### Calculated Fermi velocity and lattice parameter a of crystals of the NiAs type

Here are the calculated Fermi velocity and lattice parameter a of 6 crystals of the NiAs type. Method: PBEsol, run in Quantum ESPRESSO.

| crystal | mean Fermi velocity (×10⁵ m/s) | a (Å) |
|---|---|---|
| LiAs | 6.141 | 3.94 |
| BeTe | 5.895 | 3.81 |
| NiSe | 4.183 | 3.65 |
| CrAs | 3.835 | 3.59 |
| CrP | 3.551 | 3.04 |
| CrN | 3.635 | 2.67 |

In most cases, the crystal with the higher Fermi velocity also has the larger lattice parameter a. The trend fails for CrN and CrP. CrN has the higher Fermi velocity of the two, 3.635 ×10⁵ m/s against 3.551 ×10⁵ m/s. Still, its lattice parameter a is smaller, at 2.67 Å against 3.04 Å. The lattice parameter a goes up with each step down the group. The values are CrN 2.67 Å, CrP 3.04 Å, CrAs 3.59 Å.